## Electron affinity, band gap and ionisation energy for a set of sheets that contain hafnium

The table below gives the electron affinity, band gap and ionisation energy of 8 sheets that contain hafnium. All values were calculated with optB88-vdW in CP2K. Before these calculations, all structures were relaxed with PBE+D3(BJ).

| crystal | form | electron affinity (eV) | band gap (eV) | ionisation energy (eV) |
|---|---|---|---|---|
| HfSn2Se6 | single layer | 5.799 | 0.34 | 6.14 |
| ZrHfS4 | 2 layers | 5.664 | 1.09 | 6.75 |
| ZrHf2S6 | 2 layers | 5.627 | 1.12 | 6.75 |
| Hf2Se3S | single layer | 5.246 | 0.70 | 5.94 |
| ZrHf3Se8 | single layer | 5.236 | 0.53 | 5.77 |
| ZrHfN2Cl2 | single layer | 4.852 | 2.11 | 6.97 |
| ZrHf3N4Cl4 | single layer | 4.768 | 2.25 | 7.02 |
| HfBrN | 2 layers | 4.153 | 2.30 | 6.45 |

Crystals with a larger band gap mostly have a smaller electron affinity. One exception is ZrHfS4. Its band gap is larger than that of ZrHf3Se8 (1.09 eV against 0.53 eV), and still its electron affinity, at 5.664 eV, is larger than that of ZrHf3Se8, at 5.236 eV.